### Table: band gap and effective electron mass of crystals that contain caesium

For 17 crystals that contain caesium, the table lists band gap and effective electron mass. These are calculated values, obtained with LDA in GPAW. For the geometries, I used structures that had been relaxed with PBEsol beforehand.

```
crystal             band gap (eV)  electron mass (mₑ)
CsNaTa2O6 (Amm2)             2.21               0.461
Cs2GeCl6 (Fm-3m)             1.97               0.577
Cs2TeCl6 (Fm-3m)             2.48               0.584
CsCdP3O6 (R3)                3.07               0.879
CsLiTa2O6 (Fm-3m)            2.00               0.390
Cs4HgP2 (R-3m)               0.64               0.290
Cs4ZrGeCl12 (R-3m)           2.41               1.025
CsRbNaYCl6 (F-43m)           4.91               0.841
CsPTeH2O3 (Cm)               2.55               0.619
Cs2AgPCl6 (Fm-3m)            0.64               0.312
CsRbAu2Te2 (Pmm2)            0.90               0.377
CsRbSCl6 (P4/nmm)            2.15               0.559
Cs4GeSnCl12 (R-3m)           2.15               0.572
Cs2PtCl6 (Fm-3m)             1.86               0.784
Cs2AgBiBr6 (Fm-3m)           1.01               0.272
CsKPt4Se6 (R3m)              0.90               0.337
CsReO4 (I4_1/amd)            4.12               2.131
```

The effective electron mass ranges from 0.272 mₑ for Cs2AgBiBr6 up to 2.131 mₑ for CsReO4. In most cases a larger band gap goes with a larger effective electron mass, although there are exceptions. CsNaTa2O6 has a larger band gap than Cs2PtCl6 (2.21 eV against 1.86 eV), but its effective electron mass, 0.461 mₑ, is smaller than that of Cs2PtCl6, 0.784 mₑ.

It is worth keeping in mind that some of these crystals exist only on paper, and calculations of this sort don't reveal which can be made.